The table lists the bulk modulus and Debye temperature of 14 crystals that contain aluminium, calculated with PET-MAD-S 1.6+D3(BJ) in UPET.

| crystal | bulk modulus (GPa) | elastic Debye temperature (K) |
|---|---|---|
| Al2B3As5 (Cm) | 99 | 515.5 |
| Al3GaP2N2 (Cmc2_1) | 132 | 628.7 |
| Sc3Al4InN8 (R-3m) | 229 | 903.1 |
| Al3GaIn4Sb8 (I-4m2) | 47 | 219.8 |
| AlGa3In2As5P (P1) | 65 | 308.2 |
| AlGa3In4Sb8 (I-4m2) | 47 | 217.0 |
| AlGa3In3As7 (R3m) | 62 | 282.1 |
| Al2PN (P3m1) | 128 | 644.7 |
| Y6ScAlN8 (C2/m) | 164 | 614.8 |
| YScAl4N6 (Pm) | 124 | 799.8 |
| AlAgTeSe (I2_12_12_1) | 50 | 189.8 |
| Al2Cu2TeSeS2 (P1) | 72 | 313.5 |
| Al3Ga3WO12 (R3) | 228 | 645.4 |
| Sc4AlGa3N8 (Cm) | 239 | 793.1 |

In most cases, the crystals with the higher Debye temperature also have the higher bulk modulus. A departure from this pattern appears for YScAl4N6 and Y6ScAlN8. The Debye temperature is higher for YScAl4N6 (799.8 K) than for Y6ScAlN8 (614.8 K), yet the bulk modulus is lower for YScAl4N6 (124 GPa) than for Y6ScAlN8 (164 GPa). Al2PN and Al3Ga3WO12 have nearly the same Debye temperature, 644.7 K and 645.4 K, but their bulk modulus differs clearly, 128 GPa against 228 GPa. Not all crystals considered here are necessarily possible to make. Some exist only on paper, and calculations of this kind do not decide the question.